**Young's modulus and elastic constant C12 of crystals that contain rubidium**

Listed are 8 crystals that contain rubidium with their Young's modulus and elastic constant C12, as calculated with PBEsol in VASP.

```
crystal    structure  Young's modulus (GPa)  C12 (GPa)
RbAlC2O6         R-3                     89      32.56
Rb2CaZnF6     P4/mmm                     80      29.60
Rb2HgO2       I4/mmm                     32      17.21
RbO         P6_3/mmc                     32      44.12
Cs3RbCl4       Im-3m                     28       8.94
RbAu3PBr        P3m1                     22      18.36
Rb4ZnP2         R-3m                     20      10.64
Rb3As5O9        P31m                     11       9.06
```

In most cases, the elastic constant C12 increases as the Young's modulus does. One exception is Cs3RbCl4 compared with Rb4ZnP2: its Young's modulus is higher (28 GPa against 20 GPa), but its elastic constant C12 is lower (8.94 GPa against 10.64 GPa). The elastic constant C12 is highest for RbO, at 44.12 GPa, and lowest for Cs3RbCl4, at 8.94 GPa. These results say nothing about whether each crystal can be made, and some of them exist only as calculated structures.